The mean nearest-neighbour distance and density shown in the table for 6 crystals of space group Pmma that contain nitrogen are not measured but computed, using PBEsol as implemented in GPAW 26.7.0.

| crystal | mean nearest-neighbour distance (Å) | density (g/cm³) |
|---|---|---|
| LaTiNO2 | 2.07 | 6.383 |
| AlMoN2 | 2.07 | 6.718 |
| NbVN2 | 2.12 | 7.529 |
| VMoN2 | 2.09 | 7.934 |
| NbMoN2 | 2.18 | 8.876 |
| ZrHfN2 | 2.26 | 10.667 |

On the whole, the mean nearest-neighbour distance and the density rise together: where the mean nearest-neighbour distance is larger, the density is mostly higher too, with some exceptions. NbVN2 and VMoN2 run against this tendency. NbVN2 has the larger mean nearest-neighbour distance (2.12 Å against 2.09 Å), while its density of 7.529 g/cm³ is lower than the 7.934 g/cm³ of VMoN2.